Calculated formation energy, elastic constant C33 and elastic constant C13 of crystals that contain tin

Listed below are the formation energy, elastic constant C33 and elastic constant C13 of 8 crystals that contain tin, as calculated in SevenNet with SevenNet-l3i5.

| crystal | structure | formation energy (eV/atom) | C33 (GPa) | C13 (GPa) |
|---|---|---|---|---|
| SiGe3Sn2 | P3m1 | 0.07 | 92.1 | 41 |
| Cu6SnSb | P4/mmm | 0.05 | 155.6 | 97 |
| Si2Ge3Sn | I-4m2 | 0.04 | 95.5 | 50 |
| Ge2SnS3 | P-3m1 | -0.26 | 79.0 | 47 |
| CuPd2Sn3 | R-3c | -0.35 | 130.4 | 70 |
| Ni5CuSn6 | P-3m1 | -0.21 | 144.1 | 82 |
| SnPb4Se5 | I4/mmm | -0.54 | 103.7 | 17 |
| Zr3GaMo3Sn | R3 | -0.27 | 223.4 | 123 |

No clear connection between the elastic constant C33 and the formation energy can be discerned in these data. Of the crystals in the table, SiGe3Sn2 has the highest formation energy (0.07 eV/atom) and SnPb4Se5 the lowest (-0.54 eV/atom).